## Longitudinal speed of sound, Poisson's ratio and lattice parameter a of crystals with the rock-salt structure

Below are the longitudinal speed of sound, Poisson's ratio and lattice parameter a for 6 crystals with the rock-salt structure. I computed every value with r2SCAN+rVV10 in the unnamed plane-wave code.

```
crystal  longitudinal speed of sound (km/s)  Poisson's ratio  a (Å)
PbS                                    3.72           0.2685  5.941
HfN                                    6.10           0.2523  4.515
PbTe                                   3.16           0.2473  6.490
TiN                                   10.14           0.2359  4.225
SnTe                                   3.71           0.2210  6.331
ScN                                   10.17           0.1863  4.489
```

Where the longitudinal speed of sound is higher, the lattice parameter a is usually smaller. The rule is not strict. I note ScN as an exception. Against TiN, it has the higher longitudinal speed of sound (10.17 km/s against 10.14 km/s), while its lattice parameter a is larger (4.489 Å against 4.225 Å). Mean longitudinal speed of sound: 8.80 km/s over the 3 crystals that contain nitrogen, 3.53 km/s over all others. The longitudinal speed of sound runs from 3.16 km/s for PbTe up to 10.17 km/s for ScN.